## Calculated volume per atom and minimum optical phonon frequency: crystals of four elements

What the table holds is the volume per atom and minimum optical phonon frequency of 19 crystals of four elements, and every value comes from a SevenNet-0+D3(BJ) calculation run in SevenNet 0.13.0.

```
crystal             volume per atom (Å³)  min. optical phonon at Γ (cm⁻¹)
ScGa2BiO6 (R3)                    11.462                            122.6
TiZn2SnO6 (R3)                    11.065                            116.0
Ba2HfTiO6 (Fm-3m)                 13.687                            116.0
HfZn2SnO6 (R3)                    11.673                            105.1
LuAl2GaO6 (C2/m)                  11.444                             97.2
AlGa2InO6 (P-3m1)                 10.789                             93.5
Sr2HfSnO6 (C2/m)                  13.593                             66.9
Na3AlGeSe (Ima2)                  24.223                             56.2
GaInBi2O6 (P-6m2)                 14.549                             48.0
ZrHf2SnS8 (I-42m)                 20.202                             34.5
Mn2Cd2Te3Se (Cm)                  30.933                             28.2
HfSn3SeS7 (Pm)                    22.287                             24.8
GaIn3TeSe3 (Cm)                   29.669                             23.4
W2Te2SeS (P3m1)                   21.501                             15.2
Sb4TeSe4O (Cm)                    26.739                            −38.8
Ba3ZrPb2O9 (P-3m1)                15.829                            −80.6
ScAlGa2O6 (C2/m)                  10.237                            −86.0
TiSiCO6 (P2)                      13.530                           −114.1
LaAl2SbO6 (R32)                   10.697                           −182.9
```

Here the volume per atom doesn't say much about the minimum optical phonon frequency, and the two don't line up in any clear way. Now Ba2HfTiO6 and TiSiCO6 are almost equal in volume per atom, 13.687 Å³ and 13.530 Å³, yet their minimum optical phonon frequency differs clearly, 116.0 cm⁻¹ against −114.1 cm⁻¹. Averaging the volume per atom over the 6 crystals that contain selenium gives 25.892 Å³. Over the others it gives 12.981 Å³. If a phonon frequency in the table has a minus sign, that's the convention for an imaginary frequency. And an imaginary frequency is the sign that the crystal isn't stable in this form. These are calculations, so they do not show whether every crystal here can be made. A few exist only on paper.